We calculated the work function, density of states near the Fermi level and net spin moment per atom of 8 films with (001) faces with PW91, using GPAW, and collect the results here. Before these calculations, all structures had been relaxed with PBE.

```
crystal          crystal structure                     film  work function (eV)  DOS within 0.2 eV of the Fermi level (states/eV per atom)  net moment per atom (μB)
FeB(001)                         –    7 Å, B at the surface                 5.0                                                        0.8                      0.72
Ga2Fe5B3(001)                    –   7 Å, Ga at the surface                 4.3                                                        0.7                      0.69
Co2Ni2AuPt(001)                  –  13 Å, Au at the surface                 5.1                                                        1.3                      0.89
Co(001)                        fcc                    7.0 Å                 4.6                                                        1.2                      1.74
MnSi(001)                    P2_13                    9.0 Å                 4.3                                                        0.5                      0.77
CoNiPt(001)                      –  13 Å, Pt at the surface                 5.0                                                        1.2                      0.98
FeMo2(001)                       –  13 Å, Mo at the surface                 5.0                                                        0.9                      0.72
FeReMo(001)                      –  13 Å, Re at the surface                 5.3                                                        1.0                      0.75
```

Crystals with a larger net spin moment per atom mostly have a higher density of states near the Fermi level as well, though the trend is not strict. The trend does not hold for MnSi(001) and FeMo2(001). With 0.77 μB against 0.72 μB, MnSi(001) has the larger net spin moment per atom, and still its density of states near the Fermi level, at 0.5 states/eV per atom, is lower than that of FeMo2(001), at 0.9 states/eV per atom. Taking only the 3 crystals that contain cobalt, the mean net spin moment per atom is 1.20 μB. The remaining crystals average 0.73 μB.